### Table of shear modulus and maximum zone-centre phonon frequency without LO shift for crystals of space group P4/mmm that contain nitrogen

The table below lists the shear modulus and maximum zone-centre phonon frequency without LO shift of 13 crystals of space group P4/mmm that contain nitrogen, all calculated with MACE-MPA-0 in MACE.

```
crystal,shear modulus (GPa),"max. phonon at Γ, no LO shift (cm⁻¹)"
Zn2Fe6BN,81.70,701.83
HfNbN2,93.86,449.14
Fe2Co2N,95.95,594.75
ZrCrN2,100.77,485.02
ZrHfV2N4,102.47,534.16
Mn6PtRuN2,104.14,579.26
DyYN2,119.94,427.97
ZrHfN2,124.38,455.27
HfTiN2,137.29,506.85
YScN2,142.56,517.73
TiAlN2,142.92,496.97
ZrVCN,147.24,533.47
HfVCN,162.41,584.19
```

Sorting the crystals by shear modulus does not bring any clear order to their maximum zone-centre phonon frequencies without LO shift.